## Crystals of space group C2/m, calculated Young's modulus and maximum zone-centre phonon frequency without LO shift

Below are 11 crystals of space group C2/m with their Young's modulus and maximum zone-centre phonon frequency without LO shift. All values were calculated with EAM using LAMMPS 22 Jul 2025.

```
crystal,Young's modulus (GPa),"max. phonon at Γ, no LO shift (cm⁻¹)"
Ta4Co7Cu,185.68,420
Ni8Pd3Pt,158.33,275
Al6Co,87.90,337
Cu3Au2,133.08,227
CoNi4,210.78,303
Al7Ni,87.68,390
Fe4Ni,190.52,370
Ni3Pd,159.30,288
FePd,143.80,251
TiW6,342.24,298
NiCu4,147.04,252
```

The highest Young's modulus in the table belongs to TiW6 (342.24 GPa), the lowest to Al7Ni (87.68 GPa). Here Young's modulus and maximum zone-centre phonon frequency without LO shift vary without a clear connection.